Listed below are 7 films that contain boron together with their electron affinity and band gap, as calculated with HSEsol in VASP 6.6.1. All structures were first relaxed with PBE and then used as they were.

```
crystal        crystal structure    film  electron affinity (eV)  band gap (eV)
AlB2P3(11-20)               P3m1   3.4 Å                     3.9           2.26
BN(11-20)               wurtzite   7.7 Å                     2.2           5.37
B2SbAs(11-20)               P3m1   3.6 Å                     4.1           1.66
BP(10-10)               wurtzite  16.6 Å                     4.2           1.13
BSb(110)             zinc blende   7.5 Å                     4.4           0.90
B2PN(11-20)                  R3m   5.8 Å                     3.9           2.02
AlB2N3(100)                 Imm2   5.5 Å                     2.8           3.94
```

Crystals with a larger electron affinity mostly show a smaller band gap, even if a few do not follow this pattern. For the 3 crystals that contain nitrogen, the electron affinity averages 3.0 eV. The other crystals in the table average 4.2 eV. The electron affinity is largest for BSb(110) (4.4 eV) and smallest for BN(11-20) (2.2 eV).